Refractive index and Poisson's ratio calculated for crystals that contain potassium

This memo collects calculated refractive index and Poisson's ratio for 11 crystals that contain potassium. The calculations were run with PBEsol in the unnamed code.

| crystal | structure | long-wavelength refractive index | Poisson's ratio |
|---|---|---|---|
| CsK3Tl4O4 | P1 | 2.3 | 0.266 |
| K2Li3TlI3Br3 | Cm | 2.0 | 0.327 |
| KTiTlF6 | P3m1 | 1.7 | 0.342 |
| Cs3KF4 | Pm-3m | 1.5 | 0.309 |
| KMg2InS4 | I-42m | 2.2 | 0.344 |
| KTaO3 | cubic perovskite | 2.3 | 0.238 |
| CsK3F4 | Pm-3m | 1.5 | 0.287 |
| RbKNb2O6 | R3m | 2.3 | 0.350 |
| K2AlInTe4 | I-42m | 2.7 | 0.246 |
| K2MgZnF6 | Fm-3m | 1.5 | 0.273 |
| K4IBr2Cl | I4/mmm | 1.7 | 0.280 |

No consistent pattern links the Poisson's ratio to the refractive index here. Of the crystals in the table, RbKNb2O6 has the highest Poisson's ratio, at 0.350, and KTaO3 has the lowest, at 0.238.